Calculated mean nearest-neighbour distance and minimum direct gap of crystals that contain zirconium

The mean nearest-neighbour distance and minimum direct gap in this table belong to 10 crystals that contain zirconium and result from calculations with PBE in CP2K 2026.2.

| crystal | mean nearest-neighbour distance (Å) | minimum direct gap (eV) |
|---|---|---|
| ZrCoSb (half-Heusler) | 2.6529 | 1.652 |
| Zr2Co2SbAs (R3m) | 2.5300 | 1.080 |
| SrZrO3 (P4mm) | 2.2006 | 3.710 |
| Ba3ZrTi2O9 (P-3m1) | 2.1919 | 2.173 |
| Sr3ZrTiO7 (I4mm) | 2.1575 | 2.129 |
| CaZr3Pb2O9 (Amm2) | 2.1062 | 3.317 |
| Zr3Hf3N4O6 (Cm) | 2.0833 | 3.053 |
| Zr2TiPb3O9 (Pm) | 2.0707 | 2.723 |
| ZrHfO4 (Pban) | 2.0485 | 4.413 |
| ZrSiO4 (Imm2) | 1.7151 | 4.971 |

ZrCoSb has the largest mean nearest-neighbour distance in the table, 2.6529 Å, and ZrSiO4 has the smallest, 1.7151 Å. You can see a tendency for the minimum direct gap to be smaller where the mean nearest-neighbour distance is larger. Compare SrZrO3 and Zr2TiPb3O9: the mean nearest-neighbour distance is 2.2006 Å for SrZrO3 and 2.0707 Å for Zr2TiPb3O9, while the minimum direct gap is 3.710 eV and 2.723 eV. So SrZrO3 has the larger mean nearest-neighbour distance but a larger minimum direct gap. Compare Zr2TiPb3O9 with ZrHfO4. Their mean nearest-neighbour distances almost match, at 2.0707 Å and 2.0485 Å, while their minimum direct gaps differ clearly, at 2.723 eV and 4.413 eV. These calculations do not tell us whether all of these crystals can be made. Some of them exist only on paper.